# Calculated minimum direct gap, electron affinity and ionisation energy of films that contain germanium

The table covers 16 films that contain germanium. Their minimum direct gap, electron affinity and ionisation energy were obtained from calculations with HSE06 in VASP. The structures used here come from an earlier relaxation with PBEsol.

| crystal | crystal structure | film | minimum direct gap (eV) | electron affinity (eV) | ionisation energy (eV) |
|---|---|---|---|---|---|
| MgGeO3(100) | C2/m | 6.2 Å | 5.43 | 3.8 | 9.2 |
| SiGeO4(010) | Cmmm | 12.3 Å | 4.01 | 5.0 | 9.0 |
| GeSnO4(001) | P2_1/c | 9.8 Å | 2.23 | 6.4 | 8.6 |
| GeS2(110) | I-42d | 5.9 Å | 3.07 | 4.3 | 7.4 |
| ZnGeN2(010) | Pna2_1 | 6.4 Å | 2.93 | 3.9 | 6.8 |
| Ge3N4(0001) | – | 8 Å, N at the surface | 1.97 | 4.8 | 6.7 |
| HgGeSe2(100) | Pmn2_1 | 9.8 Å | 1.09 | 4.9 | 5.7 |
| SiGe3(11-20) | P3m1 | 7.9 Å, H-capped | 2.50 | 3.0 | 5.1 |
| Ge2TeS(010) | Cm | 8.0 Å | 1.30 | 3.9 | 5.1 |
| Ge2SnSe3(11-20) | P3m1 | 8.0 Å | 1.22 | 3.9 | 5.1 |
| SiGe(010) | Imm2 | 6.5 Å, H-capped | 1.81 | 3.5 | 5.0 |
| GeSn(110) | zinc blende | 6.5 Å, H-capped | 2.01 | 3.3 | 5.0 |
| Ge2BiSbTe5(010) | Cm | 12.1 Å | 1.04 | 3.9 | 4.9 |
| SiGe5(100) | Imm2 | 8.0 Å, H-capped | 1.92 | 3.0 | 4.9 |
| GeTe(11-20) | R3m | 10.4 Å | 0.96 | 4.1 | 4.9 |
| Ge2SnTe2Se(010) | Cm | 6.3 Å | 0.87 | 4.2 | 4.8 |

In the table, Ge2SnTe2Se(010) has the lowest ionisation energy, 4.8 eV, and MgGeO3(100) the highest, 9.2 eV. Across the table, ionisation energy and minimum direct gap largely rise together. HgGeSe2(100) has a higher ionisation energy than GeSn(110), 5.7 eV against 5.0 eV, but a smaller minimum direct gap, 1.09 eV against 2.01 eV. This runs against the trend. The 3 crystals that contain oxygen have a mean ionisation energy of 8.9 eV. For the others, the mean is 5.5 eV.